Calculated volume per atom, heat capacity at 300 K and Grüneisen parameter for crystals that contain nitrogen

We calculated volume per atom, heat capacity at 300 K and Grüneisen parameter for 8 crystals that contain nitrogen with PET-OMAD-S, running UPET. The values follow.

```
crystal,structure,volume per atom (Å³),isobaric heat capacity at 300 K (J/(K·mol of atoms)),Grüneisen parameter at 300 K
B2PN,P3m1,8.7,13.47,1.07
GaAlN2,R-3m,8.9,18.51,1.81
TaNb2N3,R32,10.7,19.03,1.66
Al2GaInN4,P-42m,11.9,17.27,0.70
Al2InN3,P3m1,12.1,17.14,0.75
CdGeN2,R3m,13.4,19.47,0.94
YAlN2,P3m1,14.0,18.82,1.14
Ca3TlN,Pm-3m,23.2,23.61,1.09
```

The volume per atom is largest for Ca3TlN and smallest for B2PN. As a rule, though not in every case, the crystals with a larger volume per atom also have a higher heat capacity at 300 K. Al2InN3 and GaAlN2 go against this tendency. The volume per atom of Al2InN3 is 12.1 Å³ and that of GaAlN2 is 8.9 Å³, but the heat capacity at 300 K of Al2InN3, 17.14 J/(K·mol of atoms), is lower than that of GaAlN2, 18.51 J/(K·mol of atoms).